**Computed values: density of states near the Fermi level, mean nearest-neighbour distance and density of crystals that contain tin**

The table covers 8 crystals that contain tin. Its columns give the density of states near the Fermi level, mean nearest-neighbour distance and density, computed with PBE in VASP 6.6.1. Bear in mind that the mean atomic mass is not a computed value. The formula fixes it.

| crystal | structure | DOS within 0.2 eV of the Fermi level (states/eV per atom) | mean atomic mass (u) | mean nearest-neighbour distance (Å) | density (g/cm³) |
|---|---|---|---|---|---|
| GeSnC8 | R3m | 0.132 | 29 | 1.66 | 5.38 |
| Al2Sn | CdI2 type | 0.486 | 58 | 2.91 | 4.57 |
| Si2GeSn5 | Cm | 0.048 | 90 | 2.67 | 4.91 |
| SnAs | rock salt | 0.330 | 97 | 2.90 | 6.57 |
| HfSnSe4 | Cmmm | 0.205 | 102 | 2.67 | 6.17 |
| K2HgSnI6 | P4/mmm | 0.149 | 116 | 3.25 | 4.18 |
| Ba4AlSn3 | Pmm2 | 0.581 | 117 | 3.29 | 4.87 |
| La6SnPb | P4/mmm | 1.405 | 145 | 3.57 | 7.39 |

Compare the mean nearest-neighbour distance with the mean atomic mass. In most cases the crystal whose mean nearest-neighbour distance is larger also has the higher mean atomic mass. Compare Al2Sn and HfSnSe4. Al2Sn has the larger mean nearest-neighbour distance, 2.91 Å against 2.67 Å. But its mean atomic mass, 58 u, is lower than the 102 u of HfSnSe4.